The distance to the site's neighbours and change in volume per atom of point defects in crystals that contain antimony

The table below lists the distance to the site's neighbours and change in volume per atom of 15 point defects in crystals that contain antimony, all calculated with PBE in VASP.

| crystal | crystal structure | defect | mean distance to neighbours (Å) | change in volume (%) |
|---|---|---|---|---|
| NbSb2 | C2/m | 25% W | 2.92 | -1.27 |
| GaAlSb2 | P3m1 | 11.1% Zn | 2.65 | -0.46 |
| Ga2SbAs | P-4m2 | S-doped, cell of 32 atoms | 2.53 | -1.05 |
| GaSb | zinc blende | 6.25% Si | 2.67 | 0.53 |
| Al3Ga2InSb6 | P3m1 | Mg-doped, cell of 36 atoms | 2.80 | 0.34 |
| AlGaSbAs | P3m1 | Si-doped, cell of 36 atoms | 2.51 | -0.03 |
| AlGaBiSb | P3m1 | 25% Si, +0.75% biaxial strain in the (0001) plane | 2.50 | -2.30 |
| AlGa2Sb3 | P3m1 | Cd-doped, cell of 36 atoms | 2.80 | 0.70 |
| Ga4Sb3As | R3m | S-doped, cell of 32 atoms | 2.59 | 0.45 |
| In5SbAs4 | I-4m2 | 10% Sn | 2.72 | 1.45 |
| BiSb | P2_1/m | 6.25% Pb | 3.29 | -0.24 |
| Ga3In3SbAs5 | Pm | Mg-doped, cell of 24 atoms | 2.61 | 0.92 |
| LiZnSb | P4/nmm | 12.5% Ge, +0.5% biaxial strain in the (100) plane | 2.75 | -1.92 |
| Al2GaInSb4 | P-4m2 | Ge-doped, cell of 32 atoms | 2.77 | 0.81 |
| GaInSb2 | R3m | Si-doped, cell of 28 atoms | 2.65 | -1.26 |

Of the crystals listed, BiSb with 6.25% Pb has the largest distance to the site's neighbours (3.29 Å) and AlGaBiSb with 25% Si the smallest (2.50 Å). Across the table, the distance to the site's neighbours does not follow the change in volume per atom in any clear way. The mean distance to the site's neighbours is 2.64 Å among the 11 crystals that contain gallium and 2.92 Å among those that do not.